# Calculated maximum gap near the Fermi level and maximum atomic spin moment of point defects in crystals that contain oxygen

For 8 point defects in crystals that contain oxygen, the table gives the maximum gap near the Fermi level and maximum atomic spin moment as LDA calculations in SIESTA yield them. All calculations start from structures that HSE06 had already relaxed.

| crystal | crystal structure | defect | max. gap near the Fermi level (eV) | max. spin moment of an atom (μB) |
|---|---|---|---|---|
| In2Ge2O7 | C2/m | Bi-doped, cell of 33 atoms | 0.891 | 0.21 |
| MgAl2O4 | Cmcm | Cd-doped, cell of 70 atoms | 4.613 | 0.27 |
| Li7TaO6 | R3 | Zn-doped, cell of 28 atoms | 2.980 | 0.29 |
| KPH2O4 | Fdd2 | Ge-doped, cell of 32 atoms | 4.349 | 0.42 |
| HfSiO4 | I4_1/amd | Rh-doped, cell of 48 atoms | 2.031 | 0.53 |
| SrZrO3 | Pnma | P-doped, cell of 40 atoms | 1.593 | 0.64 |
| CdSiSnO5 | C2/c | Cd vacancy, cell of 47 atoms | 2.235 | 0.69 |
| ZrO2 | P4_2/nmc | Re-doped, cell of 48 atoms | 2.496 | 0.73 |

The maximum atomic spin moment varies from crystal to crystal without any evident link to the maximum gap near the Fermi level. Bi-doped In2Ge2O7 has the smallest maximum atomic spin moment of the set and Re-doped ZrO2 the largest, with 0.21 μB and 0.73 μB.